Computed mean nearest-neighbour distance and surface energy across films that contain arsenic

This table contains 10 films that contain arsenic and their mean nearest-neighbour distance and surface energy, each calculated with SevenNet-l3i5+D3(BJ) in SevenNet.

| crystal | crystal structure | film | mean nearest-neighbour distance (Å) | surface energy (J/m²) |
|---|---|---|---|---|
| AgAsO2(001) | C2 | 18.9 Å | 1.92 | 0.505 |
| AlInAsP(010) | Cc | 4.1 Å | 2.41 | 0.752 |
| GaAs(110) | zinc blende | 8.0 Å | 2.44 | 0.803 |
| Al2In3As3P2(11-20) | R3m | 6.2 Å | 2.47 | 0.818 |
| CdAs(001) | Pbca | 8.2 Å | 2.56 | 0.597 |
| In2AsP(11-20) | R3m | 8.6 Å | 2.57 | 0.705 |
| In3As2P(100) | C2 | 18.9 Å | 2.59 | 0.719 |
| In3SbAs2(11-20) | P3m1 | 4.4 Å | 2.69 | 0.488 |
| BaCd2As2(10-11) | P-3m1 | 10.4 Å | 2.81 | 0.803 |
| Ca2As(100) | I4/mmm | 9.2 Å | 2.97 | 0.530 |

Within this set, the surface energy does not follow the mean nearest-neighbour distance in any clear way. At 0.818 J/m², the surface energy of Al2In3As3P2(11-20) is the highest in the set. That of In3SbAs2(11-20), 0.488 J/m², is the lowest. Averaged over the 4 crystals that contain phosphorus, the surface energy is 0.748 J/m², against 0.621 J/m² for the rest.